The surface energy and mean nearest-neighbour distance of films with (11-20) faces

For 19 films with (11-20) faces, the table gives the surface energy and mean nearest-neighbour distance as PBEsol calculations in Quantum ESPRESSO 7.5 yield them.

| crystal | crystal structure | film | surface energy (J/m²) | mean nearest-neighbour distance (Å) |
|---|---|---|---|---|
| Mg2AsI(11-20) | P3m1 | 6.2 Å | 0.59 | 2.630 |
| Pb4SeS3(11-20) | R-3m | 8.4 Å | 0.36 | 2.740 |
| YSc(11-20) | WC type | 3.4 Å | 1.27 | 3.213 |
| CaZrNi2Sb2(11-20) | R3m | 8.7 Å | 1.41 | 2.551 |
| CoCuPt(11-20) | P3m1 | 5.3 Å | 2.20 | 2.406 |
| CdGeO3(11-20) | R-3c | 5.3 Å | 0.70 | 1.920 |
| Si2GeC(11-20) | P3m1 | 8.5 Å | 0.38 | 2.003 |
| TiO2(11-20) | P6_222 | 6.7 Å | 0.55 | 1.810 |
| Zn5Se2S3(11-20) | R3m | 5.8 Å | 0.47 | 2.303 |
| In5Sb2As3(11-20) | R3m | 6.6 Å | 0.49 | 2.670 |
| ZrSiC2(11-20) | P6_3mc | 8.2 Å | 1.22 | 1.925 |
| SrCdF4(11-20) | R-3m | 4.0 Å | 0.43 | 2.270 |
| MgNiO2(11-20) | R-3m | 8.9 Å | 1.98 | 2.020 |
| ZrHf2CN(11-20) | R3m | 8.1 Å | 2.79 | 2.138 |
| Bi(11-20) | R-3m | 6.8 Å | 0.49 | 2.930 |
| NbVC(11-20) | P3m1 | 4.5 Å | 3.33 | 2.005 |
| GaInN2(11-20) | P3m1 | 10.1 Å | 1.36 | 1.961 |
| MgSiN2(11-20) | R3m | 6.2 Å | 1.15 | 1.761 |
| CdAs2O6(11-20) | P-31m | 4.9 Å | 0.81 | 1.806 |

The surface energy and the mean nearest-neighbour distance show no clear relation in this table. Of all entries, YSc(11-20) shows the largest mean nearest-neighbour distance (3.213 Å), while MgSiN2(11-20) shows the smallest (1.761 Å).